The net spin moment per atom and band gap of 7 sheets that contain rhenium were determined by PBEsol calculations in VASP and are presented below.

\begin{tabular}{lrr}
\hline
crystal & net moment per atom (μB) & band gap (eV) \\
\hline
Na2ReIBr5 & 0.333 & 1.0 \\
Na2ReI4Br2 & 0.333 & 0.8 \\
OsReO6 & 0.128 & 0.0 \\
V2ReMoSeS7 & 0.082 & 0.2 \\
ReW2MoSe8 & 0.066 & 0.0 \\
ReW2MoSeS7 & 0.062 & 0.0 \\
ReW2MoSe4S4 & 0.057 & 0.0 \\
\hline
\end{tabular}

Crystals that contain selenium, 4 in number, show a mean net spin moment per atom of 0.067 μB, whereas the others show a mean of 0.265 μB. In general, the net spin moment per atom is larger where the band gap is larger, although the relation is not strict. This tendency is not without exceptions. Although V2ReMoSeS7 has the larger band gap (0.2 eV against 0.0 eV for OsReO6), its net spin moment per atom of 0.082 μB is smaller than that of OsReO6, 0.128 μB.